## Results for nitrogen-doped crystals that contain oxygen: change in volume per atom and substitution energy

We calculate change in volume per atom and substitution energy for 8 nitrogen-doped crystals that contain oxygen with MACE-MPA-0, using MACE, and list them below.

| crystal | crystal structure | defect | change in volume (%) | substitution energy (eV) |
|---|---|---|---|---|
| Sr2Cu3O5 | Cmmm | N-doped, cell of 40 atoms | 0.071 | 3.6 |
| MgZn3O4 | Pm-3m | N-doped, cell of 32 atoms | -0.191 | 4.1 |
| GdTaO4 | C2/c | N-doped, cell of 24 atoms | 0.339 | 4.7 |
| BaSrTi2O6 | Pmm2 | N-doped, cell of 30 atoms | -0.003 | 4.8 |
| La2O3 | C2/m | N-doped, −2.4% biaxial strain in the (10-10) plane, cell of 40 atoms | 0.362 | 4.8 |
| KTaO3 | cubic perovskite | N-doped, cell of 40 atoms | 0.449 | 4.8 |
| ZrO2 | P4_2/nmc | N-doped, cell of 24 atoms | 1.028 | 4.9 |
| Mg3TeO6 | R-3 | N-doped, cell of 40 atoms | 1.035 | 5.2 |

The substitution energy is highest for N-doped Mg3TeO6, at 5.2 eV, and lowest for N-doped Sr2Cu3O5, at 3.6 eV. As a rule, where the substitution energy is higher, the change in volume per atom is larger too. Compare N-doped BaSrTi2O6 with N-doped GdTaO4: the substitution energy of N-doped BaSrTi2O6 is higher at 4.8 eV (against 4.7 eV), but its change in volume per atom of -0.003 % is smaller than the 0.339 % of N-doped GdTaO4. Each defect is neutral. Atoms removed or added are exchanged with the pure elements.